Take 8 crystals that contain tellurium. Their effective hole mass, formation energy and volume per atom, as listed below, were obtained from PBEsol calculations in GPAW 26.7.0.

```
crystal      structure  hole mass (mₑ)  formation energy (eV/atom)  volume per atom (Å³)
Y2Ni2SiTe          R3m            0.35                      −0.853                  19.3
Ca5TeSe4          I4/m            0.37                      −1.942                  26.6
Zn8Te7Se          Pmm2            0.21                      −0.427                  27.1
TaAu3Te2Se2       Cmm2            0.30                      −0.247                  28.6
Cd4Te2SeS        P-42m            0.14                      −0.466                  29.9
CaMgTe4         P2_1/c            0.51                      −0.769                  31.4
AgBiTe2            R3m            0.21                       0.046                  35.8
Ba3GeTe4         Pm-3m            0.37                      −1.178                  38.9
```

In the table, AgBiTe2 has the highest formation energy. That value is 0.046 eV/atom. At the other end sits Ca5TeSe4, with −1.942 eV/atom. The formation energy and the effective hole mass tend to go opposite ways. A higher formation energy usually comes with a smaller effective hole mass. There can be exceptions. TaAu3Te2Se2 and Cd4Te2SeS break the pattern. The formation energy of TaAu3Te2Se2 is higher: −0.247 eV/atom against −0.466 eV/atom. But its effective hole mass is larger: 0.30 mₑ against 0.14 mₑ.